Point defects in crystals that contain chlorine: change in volume per atom and maximum gap near the Fermi level

This table covers 10 point defects in crystals that contain chlorine. It shows change in volume per atom and maximum gap near the Fermi level. Each value is an r2SCAN+D3(BJ) result from VASP 6.6.1.

```
crystal,crystal structure,defect,change in volume (%),max. gap near the Fermi level (eV)
SbI3Cl8,P-1,11.1% Se,1.5,0.451
AlClO,Pmmn,"P-doped, cell of 24 atoms",5.7,3.246
ScCl3,R-3,12.5% Zr,0.3,3.602
MgZnCl4,P-4m2,"Al-doped, cell of 24 atoms",0.8,3.763
BeCl2,Ibam,12.5% Se,2.0,4.317
AgBiSCl2,Cmcm,"Ge-doped, cell of 30 atoms",-1.8,1.358
CuBiSCl2,Cmcm,16.7% Zr,-0.8,0.396
Bi2BrClO2,P4mm,"Cd-doped, cell of 24 atoms",-1.1,2.921
ZrCl4,P2/c,"Br-doped, cell of 30 atoms",1.0,3.664
BiSCl,Pnma,25% Sb,6.0,1.095
```

Change in volume per atom and maximum gap near the Fermi level do not follow each other in any clear way in this set. The largest change in volume per atom belongs to BiSCl with 25% Sb (6.0 %). The smallest change in volume per atom belongs to Ge-doped AgBiSCl2 (-1.8 %).